Below are the formation energy and density for 7 crystals of space group P3m1 that contain carbon, calculated with PBEsol as implemented in the unnamed code.

```
crystal,formation energy (eV/atom),density (g/cm³)
Ge9Sn4C3,0.492,5.768
TiMoSiC3,0.142,4.831
TiWSiC3,0.139,6.853
TiCrSiC3,0.133,4.029
Si4Ge2PbC3,0.063,5.613
Si3GeC2,0.038,3.852
RuMo3CN3,-0.223,9.275
```

Ge9Sn4C3 has the highest formation energy in the table at 0.492 eV/atom, while RuMo3CN3 has the lowest at -0.223 eV/atom. The density does not follow the formation energy in any clear way in this set. The series TiCrSiC3 0.133 eV/atom, TiMoSiC3 0.142 eV/atom, TiWSiC3 0.139 eV/atom changes only one element, moving down a group, but the formation energy does not follow a single direction.

Whether all of these crystals can actually be made is not something these calculations can answer, and some have so far existed only on paper.